We calculated band gaps for 10 crystals of space group Cm with HSE06@PBE, using GPAW 26.7.0. The table gives the results. Structural relaxation preceded these calculations and was done with PBEsol. Mean atomic masses follow from the chemical formulas and are not results of the calculations.

```
crystal,mean atomic mass (u),band gap (eV)
TaNbO5,51,3.969
TaNb3N4O4,48,3.142
Y3Al5N8,32,3.033
TaIn2SbO8,55,2.973
Al3Ga2InAs3P3,54,2.092
Si5PbC6,35,1.471
Zn3Cd3Te5S,100,1.450
Ga4Sb2AsP,79,0.901
Ga4SbAs2P3,64,0.581
Ge3Sn2Te4Se,104,0.321
```

- The band gap and the mean atomic mass largely run against each other: a larger band gap usually comes with a lower mean atomic mass.
- One exception is TaNbO5 compared with Y3Al5N8: its band gap is larger (3.969 eV against 3.033 eV), but its mean atomic mass is higher (51 u against 32 u).
- Of the crystals listed, 3 contain oxygen. Their mean band gap is 3.361 eV, compared with 1.407 eV for the others.
- TaNbO5 has the largest band gap in the table, 3.969 eV. The smallest band gap, 0.321 eV, belongs to Ge3Sn2Te4Se.